## Table of calculated effective hole mass, band gap and effective electron mass: crystals that contain tellurium

The table lists the effective hole mass, band gap and effective electron mass of 9 crystals that contain tellurium, calculated with PBEsol in GPAW. The crystal structures come from a prior relaxation with PBE. Unlike the other columns, the mean atomic mass requires no calculation beyond the formula. Band gaps calculated with PBEsol are usually smaller than measured ones.

| crystal | mean atomic mass (u) | hole mass (mₑ) | band gap (eV) | electron mass (mₑ) |
|---|---|---|---|---|
| Li3TaTe4O12 (P1) | 45.21 | 2.6 | 2.98 | 1.5 |
| Mg3CdTe2Se2 (Cmm2) | 74.81 | 0.4 | 1.41 | 0.2 |
| Mg2ZnCdTe4 (P1) | 92.10 | 0.3 | 1.24 | 0.1 |
| BaZrAg2Te4 (Cmm2) | 119.34 | 0.6 | 1.21 | 0.5 |
| Li2CuTeS3I (Cm) | 53.51 | 0.8 | 0.99 | 0.4 |
| MgZn2CdTe4 (P3m1) | 97.23 | 0.2 | 0.91 | 0.1 |
| Mg2Cd2TeSe3 (P3m1) | 79.74 | 0.4 | 0.81 | 0.1 |
| MgZn3Te2S2 (P3m1) | 67.47 | 0.2 | 0.41 | 0.1 |
| Cd6TeSe2S3 (P31m) | 88.02 | 0.2 | 0.39 | 0.1 |

Averaged over the 5 crystals that contain cadmium, the effective hole mass is 0.3 mₑ, compared with 1.1 mₑ for the rest. In general, the effective hole mass rises with the effective electron mass, although not in every case. The tendency does not hold between BaZrAg2Te4 and Li2CuTeS3I: the effective electron mass is 0.5 mₑ for BaZrAg2Te4 and 0.4 mₑ for Li2CuTeS3I, but the effective hole mass is 0.6 mₑ for BaZrAg2Te4 and 0.8 mₑ for Li2CuTeS3I, so BaZrAg2Te4 has the smaller effective hole mass.